## The density of states near the Fermi level, Debye temperature and band gap of crystals that contain magnesium

Calculations with r2SCAN in GPAW gave the density of states near the Fermi level, Debye temperature and band gap of 8 crystals that contain magnesium. The table below shows the results.

| crystal | structure | DOS within 0.2 eV of the Fermi level (states/eV per atom) | elastic Debye temperature (K) | band gap (eV) |
|---|---|---|---|---|
| LiMgPd2 | Heusler | 0.173 | 321 | 0.00 |
| Mg3P | Cu3Au type | 0.376 | 342 | 0.00 |
| Mg3Sn | Cu3Au type | 0.375 | 335 | 0.00 |
| Mg2Pd | antifluorite | 0.309 | 273 | 0.00 |
| MgAu | CsCl type | 0.260 | 231 | 0.00 |
| LiMg | P4/mmm | 0.385 | 450 | 0.00 |
| MgAl | P4/mmm | 0.379 | 503 | 0.00 |
| LiMg | CsCl type | 0.391 | 449 | 0.00 |

Of the crystals in the table, MgAl has the highest Debye temperature, at 503 K. MgAu has the lowest, at 231 K. Crystals with a higher density of states near the Fermi level mostly have a higher Debye temperature as well. LiMg (CsCl type) and MgAl are an exception. LiMg (CsCl type) has the higher density of states near the Fermi level (0.391 states/eV per atom against 0.379 states/eV per atom). Yet its Debye temperature is lower, at 449 K against 503 K. With a density of states near the Fermi level of 0.376 states/eV per atom, Mg3P is close to MgAl at 0.379 states/eV per atom. Yet the Debye temperature of Mg3P is 342 K, against 503 K for MgAl.